What follows are the calculated elastic constant C12 and lattice parameter a of 8 crystals of space group P-42m that contain nitrogen. The method was GFN1-xTB, and the program was tblite.

| crystal | C12 (GPa) | a (Å) |
|---|---|---|
| B4As2PN | 104 | 4.457 |
| Ga2InSbN4 | 84 | 4.729 |
| Sc2Ga5InN8 | 81 | 4.556 |
| ScGa6InN8 | 79 | 4.701 |
| ScIn6BN8 | 76 | 4.838 |
| YGa6InN8 | 73 | 4.706 |
| Al4As2PN | 59 | 5.342 |
| In4As2PN | 53 | 5.808 |

Of all the crystals here, In4As2PN has the largest lattice parameter a, at 5.808 Å. B4As2PN has the smallest, at 4.457 Å. As a rule, the elastic constant C12 is lower where the lattice parameter a is larger. Ga2InSbN4 and ScGa6InN8 go against this tendency. Ga2InSbN4 has the larger lattice parameter a, 4.729 Å against 4.701 Å. Yet its elastic constant C12 is higher, 84 GPa against 79 GPa. On average, the lattice parameter a is 5.202 Å for the 3 crystals that contain phosphorus. For the rest, it is 4.706 Å.